Here we look at 13 crystals that contain oxygen. Their minimum direct gap and mean nearest-neighbour distance were calculated with PW91 in ABINIT and are given in the table. The column with the mean atomic mass needs no calculation, since the formula fixes it.

| crystal | mean atomic mass (u) | minimum direct gap (eV) | mean nearest-neighbour distance (Å) |
|---|---|---|---|
| SiO2 (P4_12_12) | 20 | 5.593 | 1.6159 |
| SiO2 (P3_221) | 20 | 6.064 | 1.6178 |
| SiO2 (rutile) | 20 | 5.190 | 1.7685 |
| GeO2 (rutile) | 35 | 1.175 | 1.9014 |
| GeO2 (P4_2/mnm) | 35 | 1.175 | 1.9014 |
| NbAlO4 (P-4m2) | 31 | 2.197 | 1.9100 |
| TiO2 (P4_2/mnm) | 27 | 1.842 | 1.9578 |
| SiO2 (fluorite) | 20 | 2.046 | 1.9792 |
| ZnO (wurtzite) | 41 | 0.757 | 1.9938 |
| ZrTiO4 (I-4m2) | 34 | 2.495 | 1.9961 |
| SnO2 (P4_2/mnm) | 50 | 0.729 | 2.0852 |
| ZnO (rock salt) | 41 | 2.060 | 2.1585 |
| SnPbO3 (cubic perovskite) | 75 | 2.107 | 2.2278 |

The mean nearest-neighbour distance and the mean atomic mass mostly rise together here. SiO2 (fluorite) and GeO2 (rutile) go against this. Although SiO2 (fluorite) has the larger mean nearest-neighbour distance of the two, 1.9792 Å against 1.9014 Å, its mean atomic mass is lower, 20 u against 35 u. SnPbO3 has the largest mean nearest-neighbour distance here, 2.2278 Å, while SiO2 (P4_12_12) has the smallest mean nearest-neighbour distance, 1.6159 Å.